**Films with (100) faces compared by minimum direct gap, ionisation energy and electron affinity**

Here 8 films with (100) faces are set side by side by their minimum direct gap, ionisation energy and electron affinity. Every value was computed with PBE0@PBE using GPAW. Before these calculations, the crystal structures had been relaxed with a different method, LDA.

\begin{tabular}{lrrrrr}
\hline
crystal & crystal structure & film & minimum direct gap (eV) & ionisation energy (eV) & electron affinity (eV) \\
\hline
CO2(100) & P4\_12\_12 & 6.0 Å & 7.7 & 10.35 & 2.7 \\
HfO2(100) & P4\_2/nmc & 3.5 Å & 6.4 & 7.52 & 1.1 \\
ZrHfO4(100) & Pmmn & 7.1 Å & 6.2 & 7.26 & 1.1 \\
InHO2(100) & Pmn2\_1 & 9.8 Å & 4.3 & 8.17 & 3.9 \\
HfGeO4(100) & Cmmm & 6.5 Å & 4.3 & 9.74 & 5.4 \\
ZnO(100) & P4\_2/mnm & 5.6 Å & 4.0 & 7.25 & 3.2 \\
LiAgS(100) & Cmcm & 9.0 Å & 3.7 & 6.17 & 2.5 \\
Ga2InAs3(100) & Imm2 & 8.1 Å & 2.5 & 5.64 & 3.3 \\
\hline
\end{tabular}

Broadly speaking, a larger minimum direct gap goes hand in hand with a higher ionisation energy in this table. The trend does not always hold. HfO2(100) has a larger minimum direct gap than HfGeO4(100) (6.4 eV against 4.3 eV), yet its ionisation energy is lower: 7.52 eV compared with 9.74 eV. The highest ionisation energy in the table belongs to CO2(100), at 10.35 eV, while Ga2InAs3(100) sits at the other end with 5.64 eV.